The table below lists the mean nearest-neighbour distance and surface energy of 13 films that contain vanadium, all calculated with PET-OMat-S in UPET 0.3.1.

| crystal | crystal structure | film | mean nearest-neighbour distance (Å) | surface energy (J/m²) |
|---|---|---|---|---|
| VSb2(101) | I4/mcm | 8.4 Å | 2.657 | 0.7 |
| Ti2VCN2(010) | Immm | 8.3 Å | 2.030 | 1.1 |
| VPd3(100) | I4/mmm | 3.8 Å | 2.562 | 1.7 |
| ZrVSi2(100) | Pmn2_1 | 7.3 Å | 2.486 | 1.8 |
| ZrHfVN3(11-20) | P3m1 | 6.3 Å | 2.048 | 2.2 |
| VNi4Mo(100) | C2/m | 8.4 Å | 2.493 | 2.3 |
| VAu4(110) | I4/m | 13.6 Å | 2.802 | 1.1 |
| VO2(100) | P4_2/mnm | 6.8 Å | 1.865 | 1.0 |
| Nb5VN3(010) | Cm | 18.2 Å | 2.085 | 2.4 |
| V2MnFe(110) | P4/mmm | 6.0 Å | 2.424 | 2.7 |
| VMn(110) | CsCl type | 12.1 Å | 2.454 | 3.0 |
| NbVN2(11-20) | P3m1 | 6.2 Å | 1.905 | 1.3 |
| VCr2Te4(001) | C2/m | 12.3 Å | 2.665 | 0.8 |

Knowing the mean nearest-neighbour distance of a crystal in this table tells us little about its surface energy. Take ZrVSi2(100) and VMn(110): their mean nearest-neighbour distances (2.486 Å and 2.454 Å) are close, while their surface energies (1.8 J/m² and 3.0 J/m²) are clearly apart.